### Minimum direct gap and electron affinity of films with (110) faces

Each row is one of 8 films with (110) faces. The minimum direct gap and electron affinity come from calculations with BLYP. The program was VASP 6.6.1. The structures were relaxed beforehand with PBEsol.

| crystal | crystal structure | film | minimum direct gap (eV) | electron affinity (eV) |
|---|---|---|---|---|
| HfPtSn2Te8(110) | – | 11 Å, Hf at the surface | 0.3 | 4.3 |
| ScPdSb(110) | half-Heusler | 4.4 Å | 0.5 | 3.3 |
| GaAlN2(110) | P4/mmm | 18.6 Å | 1.4 | 3.5 |
| Al2SbAs(110) | – | 8 Å, Sb at the surface | 1.1 | 3.8 |
| AlAs(110) | – | 8 Å, As at the surface | 1.8 | 3.9 |
| Ge(110) | diamond | 12.1 Å, H-capped | 0.8 | 3.5 |
| Al2AsP(110) | – | 8 Å, P at the surface | 1.8 | 3.9 |
| BeSnP2(110) | I-42d | 5.7 Å | 0.6 | 4.8 |

The largest electron affinity belongs to BeSnP2(110), with 4.8 eV. The smallest electron affinity belongs to ScPdSb(110), with 3.3 eV. These crystals show no clear relation between minimum direct gap and electron affinity.